Mean nearest-neighbour distance and elastic constant C44 computed for a set of crystals that contain lead

The table lists 11 crystals that contain lead with their mean nearest-neighbour distance and elastic constant C44. We calculated these values with PET-OMAD-S, using UPET 0.3.1.

```
crystal            structure  mean nearest-neighbour distance (Å)  C44 (GPa)
RbPbI3      cubic perovskite                                 3.38       2.41
SiPb9                    R3m                                 2.90       8.85
PbSe               rock salt                                 3.05       9.78
KPb3                    R-3m                                 3.34      10.38
Li4Au2SnPb               R3m                                 2.77      17.23
SrPb2              CdI2 type                                 3.18      21.10
Ca4Cu2PbBi              R-3m                                 3.11      21.40
GePbTeSe                 R3m                                 2.92      28.45
PbSb2O6                P-31m                                 2.07      36.63
Ni3Pb2O2                R-3m                                 2.10      41.34
HfPbO3      cubic perovskite                                 2.22      67.61
```

At 3.38 Å, RbPbI3 shows the largest mean nearest-neighbour distance of the set. PbSb2O6 shows the smallest, with 2.07 Å. A larger mean nearest-neighbour distance usually goes with a lower elastic constant C44 in this set. SrPb2 and SiPb9 form an exception. SrPb2 leads in mean nearest-neighbour distance, with 3.18 Å against 2.90 Å. Its elastic constant C44 is higher nonetheless, with 21.10 GPa against 8.85 GPa.